## Table of Young's modulus, maximum zone-centre phonon frequency without LO shift, elastic constant C11 and elastic constant C13 for crystals that contain carbon

Each of the 8 crystals that contain carbon in this table comes with its Young's modulus, maximum zone-centre phonon frequency without LO shift, elastic constant C11 and elastic constant C13, as calculated with LDA in Quantum ESPRESSO 7.5.

| crystal | structure | Young's modulus (GPa) | max. phonon at Γ, no LO shift (cm⁻¹) | C11 (GPa) | C13 (GPa) |
|---|---|---|---|---|---|
| HfTi2C3 | I4/mmm | 465.2 | 691.0 | 521.1 | 118.18 |
| Ti2VC3 | I4/mmm | 517.4 | 715.9 | 565.8 | 132.61 |
| V2CO | R-3m | 352.7 | 805.6 | 495.3 | 189.06 |
| Y3C2Br | P-3m1 | 147.7 | 553.2 | 202.7 | 48.13 |
| Hf2TaC3 | P-3m1 | 531.7 | 674.3 | 581.5 | 167.32 |
| Hf2TiC3 | P-3m1 | 466.3 | 695.5 | 517.2 | 151.30 |
| RbC8 | P6/mmm | 182.9 | 1396.3 | 638.1 | 10.21 |
| ZrCO4 | I4_1/amd | 309.0 | 1004.9 | 438.1 | 173.17 |

No crystal in the table exceeds the maximum zone-centre phonon frequency without LO shift of RbC8, at 1396.3 cm⁻¹, and none falls below that of Y3C2Br, at 553.2 cm⁻¹. Sorting the crystals by maximum zone-centre phonon frequency without LO shift does not bring any clear order to their Young's moduli.